Using PBEsol calculations run in the unnamed plane-wave code, the elastic constant C12 and Young's modulus were determined for 16 crystals of space group F-43m that contain molybdenum. The results are shown below. The mean atomic mass given in the table is not a calculated result but follows directly from the chemical formula.

| crystal | C12 (GPa) | mean atomic mass (u) | Young's modulus (GPa) |
|---|---|---|---|
| AlCu2Mo | 154.1 | 62.5 | 104.25 |
| TaAlWMo | 220.9 | 121.9 | 112.95 |
| TiAlWMo | 197.4 | 88.7 | 125.65 |
| AlCuWMo | 201.1 | 92.6 | 126.14 |
| TiNbAlMo | 155.2 | 65.9 | 137.59 |
| NbNiWMo | 235.4 | 107.8 | 141.22 |
| TiNbMo2 | 151.5 | 83.2 | 162.13 |
| TiNiWMo | 198.8 | 96.6 | 204.83 |
| TaRhWMo | 241.1 | 140.9 | 225.64 |
| TaIrWMo | 259.4 | 163.2 | 245.36 |
| TiNbRuMo | 138.7 | 84.4 | 257.42 |
| NbWMo2 | 164.6 | 117.2 | 308.04 |
| TaWMo2 | 173.7 | 139.2 | 314.72 |
| TiIrWMo | 196.0 | 130.0 | 319.16 |
| TaRuWMo | 203.3 | 140.5 | 320.29 |
| TaW2Mo | 182.3 | 161.1 | 333.76 |

The two ends of the range in Young's modulus are marked by TaW2Mo, with 333.76 GPa, and by AlCu2Mo, with 104.25 GPa. On the whole, the mean atomic mass follows the Young's modulus, with crystals of higher Young's modulus mostly showing a higher mean atomic mass. Comparing TiNbRuMo with TaAlWMo shows a departure from the tendency: TiNbRuMo has the higher Young's modulus (257.42 GPa versus 112.95 GPa) but the lower mean atomic mass (84.4 u versus 121.9 u). Separating the table into the 5 crystals that contain aluminium and the rest gives mean values of the Young's modulus of 121.32 GPa and 257.51 GPa respectively.